The table below lists the density and mean nearest-neighbour distance of 18 crystals of space group Amm2 that contain nitrogen, calculated with PBEsol in VASP. Unlike the other columns, the mean atomic mass came directly from the composition.

| crystal | density (g/cm³) | mean atomic mass (u) | mean nearest-neighbour distance (Å) |
|---|---|---|---|
| Li4P3C2N | 1.305 | 15.87 | 1.785 |
| Ga3BP3N | 4.374 | 40.86 | 1.983 |
| SnPN3 | 4.626 | 38.34 | 1.724 |
| Al3Ga3As2N4 | 4.649 | 41.33 | 2.018 |
| Ag5S4NCl2 | 5.487 | 62.71 | 2.204 |
| Ga4SbN3 | 5.892 | 55.33 | 2.028 |
| GaInB2N4 | 5.917 | 32.77 | 1.724 |
| Y2AlIn3N6 | 6.926 | 52.77 | 2.183 |
| TiNb2CN2 | 7.204 | 45.62 | 2.195 |
| Nb4Cr4CN3 | 7.982 | 52.80 | 2.046 |
| Zr2HfTi2NbN6 | 8.140 | 52.80 | 2.150 |
| TiTaN2 | 10.529 | 64.21 | 2.168 |
| Ti4Ta4CN7 | 10.622 | 64.08 | 2.118 |
| Ta2Nb3C2N3 | 10.781 | 70.67 | 2.223 |
| ZrHf4NbC2N4 | 11.716 | 81.51 | 2.241 |
| Ta2VN3 | 12.637 | 75.81 | 2.153 |
| TaW2MoN4 | 14.264 | 87.58 | 2.175 |
| TaWN2 | 15.734 | 98.20 | 2.193 |

A higher mean atomic mass mostly went together with a larger mean nearest-neighbour distance. Ti4Ta4CN7 and TiNb2CN2 went against this trend. Ti4Ta4CN7 had the higher mean atomic mass of the two (64.08 u against 45.62 u), yet its mean nearest-neighbour distance was smaller: 2.118 Å against 2.195 Å.